**Crystals that contain oxygen: calculated mean nearest-neighbour distance and minimum direct gap**

The table below lists the mean nearest-neighbour distance and minimum direct gap of 15 crystals that contain oxygen, as calculated with r2SCAN in the unnamed plane-wave code. The mean atomic mass listed here is derived from the formula, not computed by the workflow.

| crystal | mean nearest-neighbour distance (Å) | mean atomic mass (u) | minimum direct gap (eV) |
|---|---|---|---|
| TaBiO4 (Pbcn) | 2.003 | 75.7 | 3.5 |
| MgO (wurtzite) | 1.971 | 20.2 | 4.2 |
| ZrPbSeO2 (P4/mmm) | 2.384 | 81.9 | 1.4 |
| CaBe3O4 (I-42m) | 1.736 | 16.4 | 5.8 |
| ZrSiGe2O8 (Cmm2) | 1.849 | 32.7 | 3.1 |
| BaTiO3 (Amm2) | 2.063 | 46.6 | 3.1 |
| KLiTaNbO6 (R3) | 1.995 | 41.6 | 3.3 |
| Sn2CO6 (C2) | 1.627 | 38.4 | 2.4 |
| Sr2HfSnO6 (I4/m) | 2.168 | 56.8 | 5.0 |
| AgAuO (Cmme) | 2.050 | 106.9 | 0.9 |
| LaHfNO2 (I2_12_12_1) | 2.175 | 72.7 | 3.1 |
| LuInSi2O7 (C2) | 1.725 | 41.6 | 4.2 |
| BaCaSn2O6 (Amm2) | 2.149 | 51.1 | 2.7 |
| InGaZnO4 (Imma) | 2.019 | 44.8 | 2.3 |
| Li2PdO2 (Immm) | 1.950 | 30.5 | 2.2 |

- Of the crystals in the table, ZrPbSeO2 has the largest mean nearest-neighbour distance, at 2.384 Å, and Sn2CO6 the smallest mean nearest-neighbour distance, at 1.627 Å.
- Across the table, crystals with a higher mean atomic mass mostly have a larger mean nearest-neighbour distance as well, although the link is not strict.
- The tendency does not hold for LuInSi2O7 and MgO. Here the crystal with the higher mean atomic mass is LuInSi2O7 (41.6 u against 20.2 u), but the mean nearest-neighbour distance of LuInSi2O7 (1.725 Å) is smaller than that of MgO (1.971 Å).
- The comparison of TaBiO4 with BaTiO3 gives another exception. Although the mean atomic mass of TaBiO4 is higher at 75.7 u, against 46.6 u for BaTiO3, its mean nearest-neighbour distance of 2.003 Å is smaller than the 2.063 Å found for BaTiO3.

Some of these crystals exist only on paper, and calculations like these cannot show whether all of them can be made.